Using GPAW with local orbitals with PBE, the band gap and surface energy were calculated for 10 films that contain magnesium. The table below shows what came out.

```
crystal,crystal structure,film,band gap (eV),surface energy (J/m²)
Mg2SeS(11-20),P3m1,12.5 Å,2.93,0.49
MgTe(110),zinc blende,9.2 Å,2.51,0.36
Mg2AsI(11-20),R3m,8.8 Å,1.32,0.30
CaMg2Bi2(11-20),P-3m1,4.8 Å,1.31,0.48
MgSnAs2(110),I-42d,6.5 Å,0.48,0.60
Mg4SiGe(11-20),R-3m,4.5 Å,0.39,0.73
Mg2Pb(110),antifluorite,9.8 Å,0.00,0.50
Mg3Au(0001),P6_3/mmc,12.8 Å,0.00,0.98
MgTiCu2(110),P4/mmm,8.8 Å,0.00,1.47
MgAu(110),CsCl type,9.3 Å,0.00,1.00
```

- In this table, a higher surface energy mostly comes with a smaller band gap. We should read this as a tendency, since not every pair of crystals follows it.
- One exception is given by Mg2SeS(11-20) and Mg2AsI(11-20), with values of surface energy of 0.49 J/m² and 0.30 J/m² and values of band gap of 2.93 eV and 1.32 eV. Here the crystal with the higher surface energy, Mg2SeS(11-20), has the larger band gap.
- We find another exception in Mg4SiGe(11-20) and Mg2Pb(110). Although the surface energy is higher for Mg4SiGe(11-20) (0.73 J/m²) than for Mg2Pb(110) (0.50 J/m²), the band gap of Mg4SiGe(11-20), 0.39 eV, is larger than that of Mg2Pb(110), which is 0.00 eV.
- The crystal with the highest surface energy is MgTiCu2(110) (1.47 J/m²), and the one with the lowest surface energy is Mg2AsI(11-20) (0.30 J/m²).